Listed below are 13 crystals of four elements together with their mean nearest-neighbour distance and formation energy. These quantities were computed at the r2SCAN level, and VASP was used for all calculations.

| crystal | structure | mean nearest-neighbour distance (Å) | formation energy (eV/atom) |
|---|---|---|---|
| HfNbSi2O8 | P2 | 1.82 | −2.9248 |
| Zr2SiGeO8 | Pmmm | 1.92 | −2.8264 |
| BaGe2PbO6 | Fm-3m | 2.10 | −1.9376 |
| ZrHfCN | P4/mmm | 2.30 | −1.6291 |
| Zr2TaNbN4 | P2_1/m | 2.22 | −1.5995 |
| Al2InBN4 | P3m1 | 1.79 | −0.8200 |
| Ba2Li2CS | P-6m2 | 2.61 | −0.5443 |
| BeAg2PbSe4 | I-4 | 2.40 | −0.3692 |
| Cd2Hg3Te4Se | C2 | 2.76 | −0.3579 |
| Al5Ga3Sb4As4 | Pm | 2.53 | −0.3519 |
| Hg3SnTe2S2 | P4/mmm | 2.88 | −0.0919 |
| GeSb2Te2S2 | Cm | 2.55 | −0.0800 |
| Ge2BiSb3Te8 | Cm | 2.92 | 0.0293 |

In most cases, the mean nearest-neighbour distance is larger where the formation energy is higher. Contrary to this tendency, Al2InBN4 has a higher formation energy than BaGe2PbO6 (−0.8200 eV/atom against −1.9376 eV/atom), while its mean nearest-neighbour distance is smaller (1.79 Å against 2.10 Å). A further exception is found for Al5Ga3Sb4As4 and Ba2Li2CS. Although the formation energy of Al5Ga3Sb4As4 is higher (−0.3519 eV/atom against −0.5443 eV/atom), its mean nearest-neighbour distance is smaller (2.53 Å against 2.61 Å). When the crystals are grouped, the 3 that contain oxygen show a mean formation energy of −2.5629 eV/atom, while the remainder show −0.5815 eV/atom.